Electron affinity, ionisation energy and band gap of films with (001) faces

For 9 films with (001) faces, the electron affinity, ionisation energy and band gap were calculated with LDA in SIESTA and collected in the table below.

```
crystal          crystal structure                     film  electron affinity (eV)  ionisation energy (eV)  band gap (eV)
Sn(001)                    diamond          9.8 Å, H-capped                     4.2                     4.9           0.63
TaNO(001)                   P2_1/c                    7.6 Å                     5.4                     7.1           1.73
MgO(001)                 rock salt                   12.6 Å                     1.3                     5.4           4.10
NaCl(001)                rock salt                   14.0 Å                     1.4                     6.6           5.23
Si(001)                    diamond          9.5 Å, H-capped                     4.0                     5.2           1.16
PbS(001)                 rock salt                    5.9 Å                     3.0                     4.6           1.55
Sr2Ca3Cl10(001)                  –  10 Å, Sr at the surface                     1.1                     6.1           4.98
Ge(001)                    diamond          8.5 Å, H-capped                     3.6                     4.8           1.23
HfO2(001)                        –   8 Å, Hf at the surface                     2.2                     5.3           3.16
```

TaNO(001) came out with the largest electron affinity (5.4 eV), while Sr2Ca3Cl10(001) had the smallest (1.1 eV). In most pairs of crystals, the one with the larger band gap had the smaller electron affinity. An example that did not follow was TaNO(001) against Si(001). The band gap was 1.73 eV for TaNO(001) and 1.16 eV for Si(001), yet the electron affinity of TaNO(001) (5.4 eV) was larger than that of Si(001) (4.0 eV).